The table lists the surface energy and mean nearest-neighbour distance of 8 films that contain tungsten. We calculate all values with PBE in Quantum ESPRESSO 7.5.

```
crystal       crystal structure    film  surface energy (J/m²)  mean nearest-neighbour distance (Å)
WP2(100)                   C2/m   7.4 Å                  1.536                                2.435
TaWN2(11-20)              P-6m2   5.8 Å                  2.170                                2.096
PtW(001)                   Pmma  10.0 Å                  2.213                                2.728
Ta4WC5(100)                I4/m   3.5 Å                  2.223                                2.080
WMo2(11-20)               P-3m1  11.2 Å                  2.953                                2.678
TaW2(010)                  Fmmm  11.5 Å                  2.991                                2.744
ReWB(110)                  Fmmm   4.0 Å                  3.125                                2.268
WN2(11-20)             P6_3/mmc   5.9 Å                  3.250                                1.577
```

With 2.744 Å, TaW2(010) reaches the largest mean nearest-neighbour distance of the set. WN2(11-20) marks the other end with 1.577 Å. Across the table, the surface energy gives no clear indication of the mean nearest-neighbour distance.